# Sheets that contain indium: band gap and mean nearest-neighbour distance

Table 1 lists the band gap and mean nearest-neighbour distance of 12 sheets that contain indium, calculated at the LDA level with SIESTA 5.4.2.

```
crystal                 form  band gap (eV)  mean nearest-neighbour distance (Å)
Al3GaIn2Te2Se4  single layer           1.95                                 2.52
GaIn3SeS3       single layer           1.94                                 2.46
In3Se2S         single layer           1.83                                 2.58
In4Te2SeS       single layer           1.50                                 2.65
GaIn3Te2Se2     single layer           1.33                                 2.63
GaInS2              4 layers           0.89                                 2.43
InSbTe3         single layer           0.26                                 2.95
InSb3Te6        single layer           0.25                                 2.97
ScInTe3         single layer           0.15                                 2.85
ZnIn2S4             2 layers           0.00                                 2.43
TaInPBr         single layer           0.00                                 2.53
GaIn2Te4        single layer           0.00                                 2.76
```

In the present data, mean nearest-neighbour distance and band gap vary largely independently of each other. Similar mean nearest-neighbour distances do not guarantee similar band gaps: Al3GaIn2Te2Se4 and TaInPBr have mean nearest-neighbour distances of 2.52 Å and 2.53 Å but band gaps of 1.95 eV and 0.00 eV.